Using VASP with PBEsol, I obtained mean nearest-neighbour distance, surface energy and work function for 14 films with (110) faces that contain tellurium. These are listed in the table.

\begin{tabular}{lrrrrr}
\hline
crystal & crystal structure & film & mean nearest-neighbour distance (Å) & surface energy (J/m²) & work function (eV) \\
\hline
ReTe2(110) & Pa-3 & 9.2 Å & 2.6082 & 0.887 & 4.560 \\
LaTe(110) & rock salt & 9.0 Å & 3.1324 & 0.815 & 2.937 \\
Rh3Te4(110) & C2/m & 7.6 Å & 2.5432 & 0.715 & 4.732 \\
CuTe(110) & rock salt & 7.6 Å & 2.6101 & 0.682 & 4.805 \\
TaReTe2S2(110) & Imm2 & 5.1 Å & 2.4551 & 0.634 & 4.831 \\
PbTe(110) & rock salt & 6.8 Å & 3.1406 & 0.514 & 4.482 \\
PtReTe2S2(110) & Imm2 & 5.1 Å & 2.3960 & 0.418 & 4.919 \\
Eu2TeSe(110) & P4/mmm & 6.2 Å & 3.0026 & 0.411 & 3.054 \\
Eu2TeS(110) & P4/mmm & 6.1 Å & 2.9055 & 0.380 & 3.118 \\
Li2GaPTe(110) & P4/mmm & 10.1 Å & 2.5120 & 0.331 & 4.588 \\
TaTe4(110) & P4/mcc & 13.8 Å & 2.8344 & 0.293 & 4.025 \\
NbTe4(110) & P4/mcc & 13.8 Å & 2.8258 & 0.288 & 4.029 \\
GeBiTe2(110) & P2/m & 9.2 Å & 2.8883 & 0.237 & 4.147 \\
WSnTe4(110) & Imma & 8.4 Å & 2.6885 & 0.190 & 4.907 \\
\hline
\end{tabular}

The mean nearest-neighbour distance and the work function tend to move in opposite directions: a larger mean nearest-neighbour distance usually comes with a smaller work function. This does not hold for WSnTe4(110) and Li2GaPTe(110). Although WSnTe4(110) has the larger mean nearest-neighbour distance (2.6885 Å against 2.5120 Å), its work function of 4.907 eV is larger than that of Li2GaPTe(110), 4.588 eV.

I separated the 3 crystals that contain rhenium from the rest. Their mean work function is 4.770 eV, that of the rest 4.075 eV. I find the largest work function for PtReTe2S2(110) (4.919 eV) and the smallest for LaTe(110) (2.937 eV). I obtain almost equal mean nearest-neighbour distances for LaTe(110) and PbTe(110), 3.1324 Å and 3.1406 Å, yet a work function of 2.937 eV for LaTe(110) and 4.482 eV for PbTe(110).